## Crystals that contain arsenic: volume per atom and formation energy

The table lists the volume per atom and formation energy of 18 crystals that contain arsenic, as calculated with WC in GPAW. Mean atomic masses are obtained from the formulas alone and were not calculated.

```
crystal              mean atomic mass (u)  volume per atom (Å³)  formation energy (eV/atom)
Ga3As2P (P3m1)                         65                 22.19                     -0.3255
GaIn2As3 (P3m1)                        87                 26.39                     -0.2170
RhPbAsP (P3m1)                        104                 23.26                     -0.0012
Ga2CdSiAs4 (I-42m)                     72                 23.39                     -0.1965
MgAs4 (P2_1/c)                         65                 23.06                     -0.1971
GaIn3Sb2As2 (Cm)                      101                 29.69                     -0.1429
Al3As2P (P3m1)                         44                 22.09                     -0.4977
In3AgAs2Se2 (P-4m2)                    95                 27.78                     -0.2764
OsPbAsP (P3m1)                        126                 23.66                      0.2443
Ca2MgAsN (P4/mmm)                      39                 18.94                     -1.0428
CsZn4AsN2 (P4/mmm)                     62                 17.07                      0.0549
MgAs2P2 (P2_1/c)                       47                 21.30                     -0.2309
Mg3AsP (Pmm2)                          36                 22.77                     -0.5741
Mg3AsP (P3m1)                          36                 20.18                     -0.6457
ScAlAs2 (P4/mmm)                       55                 19.37                     -0.7542
AlGaSbAs (R3m)                         73                 25.98                     -0.2039
Al3Sb2As (I-4m2)                       67                 26.95                     -0.2218
AlAs (Cmcm)                            51                 18.21                     -0.2439
```

Where the mean atomic mass is higher, the formation energy is, as a rule, higher too. Against this trend, the formation energy of In3AgAs2Se2 (-0.2764 eV/atom) is lower than that of CsZn4AsN2 (0.0549 eV/atom), even though the mean atomic mass of In3AgAs2Se2 (95 u) is higher than that of CsZn4AsN2 (62 u). When the 5 crystals that contain magnesium are taken separately, their mean formation energy is -0.5381 eV/atom, against -0.2140 eV/atom for all others.